Calculated minimum optical phonon frequency and mean nearest-neighbour distance of crystals that contain aluminium

For 11 crystals that contain aluminium, the table reports minimum optical phonon frequency and mean nearest-neighbour distance as obtained from calculations with CHGNet 0.3.0. These calculations were carried out in the chgnet package.

| crystal | structure | min. optical phonon at Γ (cm⁻¹) | mean nearest-neighbour distance (Å) |
|---|---|---|---|
| Mn2AlO4 | I4_1/amd | -213.4 | 1.89 |
| LaAl2SbO6 | R32 | -179.2 | 2.02 |
| Sc3AlN4 | Cmmm | -32.5 | 2.17 |
| AlInAs2 | R3m | 28.9 | 2.56 |
| AlGa2As3 | Imm2 | 30.6 | 2.48 |
| AlGaSbAs | P3m1 | 38.0 | 2.55 |
| Al3Pt2 | P-3m1 | 69.2 | 2.53 |
| Al2NiPt | P4/mmm | 86.1 | 2.56 |
| AlFe2BiO6 | R3 | 97.5 | 2.00 |
| ZnAlGaO4 | R3m | 99.0 | 1.95 |
| ScAl2GaO6 | R3 | 167.7 | 1.92 |

Of the crystals listed, ScAl2GaO6 has the highest minimum optical phonon frequency, at 167.7 cm⁻¹. The lowest minimum optical phonon frequency belongs to Mn2AlO4, at -213.4 cm⁻¹. Within this table, the mean nearest-neighbour distance and the minimum optical phonon frequency show no evident correlation. Averaged over the 4 crystals that contain gallium, the minimum optical phonon frequency is 83.8 cm⁻¹. For the rest of the table the mean is -20.5 cm⁻¹. A negative value in the phonon table marks an imaginary frequency. Its presence means that this form of the structure is not stable.